Computed heat capacity at 300 K, Debye temperature, density and estimated Vickers hardness for crystals of space group P3m1

We ran PET-OMAD-S calculations in UPET for 17 crystals of space group P3m1. The table shows the resulting heat capacity at 300 K, Debye temperature, density and estimated Vickers hardness.

```
crystal    isobaric heat capacity at 300 K (J/(K·mol of atoms))  elastic Debye temperature (K)  density (g/cm³)  estimated Vickers hardness (GPa)
GaInN2                                                    19.05                         447.19            6.569                              10.1
In2SbAs                                                   24.08                         198.44            5.639                               3.0
In4SbAs3                                                  23.98                         211.14            5.613                               3.3
AlIn2Sb3                                                  23.93                         220.15            5.269                               3.6
AlIn2As3                                                  23.42                         259.46            5.048                               4.1
InAlSb2                                                   23.57                         219.67            5.044                               3.3
Ga2PN                                                     20.70                         447.04            4.942                               8.4
Ga3SbP2                                                   22.75                         318.73            4.797                               5.4
Al2GaAs3                                                  22.60                         343.41            4.220                               5.5
SiGe                                                      21.66                         406.03            3.931                               6.9
Al2GaAs2P                                                 22.15                         373.14            3.834                               5.8
GaBP2                                                     19.35                         550.17            3.813                               9.9
Al2InP2N                                                  20.34                         426.60            3.650                               6.4
Al3As2P                                                   21.75                         399.26            3.286                               5.7
Si5Sn                                                     21.05                         404.65            3.238                               5.7
Si5Ge                                                     20.63                         497.01            2.889                               7.4
Si5C                                                      18.92                         620.05            2.556                               8.8
```

A higher heat capacity at 300 K tends to go with a lower Debye temperature. Compare AlIn2Sb3 and InAlSb2. AlIn2Sb3 has a higher heat capacity at 300 K (23.93 J/(K·mol of atoms), against 23.57 J/(K·mol of atoms) for InAlSb2), but a higher Debye temperature (220.15 K, against 219.67 K). In2SbAs has the highest heat capacity at 300 K, at 24.08 J/(K·mol of atoms). Si5C has the lowest heat capacity at 300 K, at 18.92 J/(K·mol of atoms). Crystals that contain antimony (5 of them) average 23.66 J/(K·mol of atoms) in heat capacity at 300 K, the rest 20.97 J/(K·mol of atoms). With 19.05 J/(K·mol of atoms) and 18.92 J/(K·mol of atoms), GaInN2 and Si5C are nearly equal in heat capacity at 300 K. Their Debye temperature is not: 447.19 K versus 620.05 K.